**Comparing crystals that contain phosphorus by elastic constant C11, longitudinal speed of sound and density**

Here are 13 crystals that contain phosphorus with their elastic constant C11, longitudinal speed of sound and density. Every value comes from a SevenNet-0 calculation run in SevenNet.

```
crystal      structure  C11 (GPa)  longitudinal speed of sound (km/s)  density (g/cm³)
Al2PN             P3m1     103.47                                 7.0             2.76
GaMo4P2C         P-3m1     286.18                                 6.3             7.72
CoNiAsP          P-3m1     236.87                                 5.4             7.08
Al4SbAs2P          R3m     107.43                                 5.3             3.52
Ga5InP6             R3     113.42                                 5.2             4.14
Cu2PF            P-4m2     115.30                                 4.6             5.51
In2AsP             R3m      83.53                                 4.0             4.99
Al2Ga5Sb4P3        R3m      73.25                                 3.9             4.53
Al4Bi2SbP         P3m1      63.08                                 3.7             4.85
Ga4Sb3P          P-43m      61.25                                 3.6             5.11
In5SbAs2P2         R3m      63.78                                 3.5             5.10
In3Sb2P          I-4m2      54.99                                 3.3             5.20
Cs2TiPCl         P-6m2      32.00                                 3.0             3.35
```

Of all the crystals here, Al2PN has the highest longitudinal speed of sound (7.0 km/s) and Cs2TiPCl the lowest (3.0 km/s). The elastic constant C11 generally follows the longitudinal speed of sound. Crystals with a higher longitudinal speed of sound mostly show a higher elastic constant C11, even if not all of them do. Compare Al2PN with Cu2PF. Al2PN has a higher longitudinal speed of sound, 7.0 km/s against 4.6 km/s, and still its elastic constant C11, at 103.47 GPa, is lower than that of Cu2PF, at 115.30 GPa.